Band gaps across crystals that contain vanadium

We ran LDA+U calculations in GPAW on 11 crystals that contain vanadium, and what you see in the table are the resulting band gaps. Before these calculations, the crystal structures had already been relaxed with PBEsol. Keep in mind that the mean atomic mass comes from the formula, not from the calculations.

| crystal | band gap (eV) | mean atomic mass (u) |
|---|---|---|
| V2MoO6 (P4_2/mnm) | 0.00 | 32.6 |
| V2O5 (I4/mmm) | 0.00 | 26.0 |
| VPbN2F2 (Pm) | 0.00 | 54.0 |
| TiVO4 (I-4m2) | 0.00 | 27.1 |
| VPbS3 (cubic perovskite) | 0.00 | 70.9 |
| TaVO5 (I4mm) | 0.24 | 44.6 |
| TaVO4 (Cmmm) | 0.87 | 49.3 |
| VSiN2F2 (Pm) | 1.38 | 24.2 |
| NaVO2 (C2/m) | 1.67 | 26.5 |
| TaVIn2O8 (Amm2) | 3.22 | 49.1 |
| Lu2VAsO8 (I-4m2) | 3.63 | 50.3 |

For band gap and mean atomic mass, there's no clear pattern across the table. It is worth keeping in mind that some of these crystals exist only on paper. The calculations say nothing about whether each one can actually be made.